For 12 crystals of four elements, the density and volume per atom given below were obtained from PBE+D3(BJ) calculations performed with GPAW 26.7.0.

| crystal | structure | density (g/cm³) | volume per atom (Å³) |
|---|---|---|---|
| NbSbP2Cl2 | P-6m2 | 4.07 | 23.618 |
| In4TeSeS2 | P3m1 | 5.27 | 28.736 |
| Zr2TeSe2S | Cm | 5.55 | 24.949 |
| Li3GaIn2O6 | C2/m | 5.59 | 10.295 |
| TiAl2PbO6 | P-3m1 | 5.92 | 11.367 |
| Zr3TiTe4Se4 | P3m1 | 6.28 | 25.292 |
| Ga4Tl4Se7S | P3m1 | 6.46 | 27.002 |
| BiSbAs2Cl2 | P-6m2 | 6.51 | 23.462 |
| Hf3TiSe5S3 | P3m1 | 6.64 | 22.392 |
| VReTeS3 | Pmn2_1 | 7.01 | 18.208 |
| AgSbTeO | P3m1 | 7.34 | 21.111 |
| Bi2Sb2Te5Se | Cm | 7.44 | 30.784 |

The highest density in the table is that of Bi2Sb2Te5Se, at 7.44 g/cm³, whereas NbSbP2Cl2, at 4.07 g/cm³, has the lowest. No clear relation between the volume per atom and the density is apparent in these data. The density of a crystal is the mean atomic mass divided by the volume per atom. With the mass in u and the volume in Å³, multiplication by 1.6605 gives the density in g/cm³. Although NbSbP2Cl2 and BiSbAs2Cl2 have nearly the same volume per atom (23.618 Å³ and 23.462 Å³), their density differs markedly (4.07 g/cm³ and 6.51 g/cm³).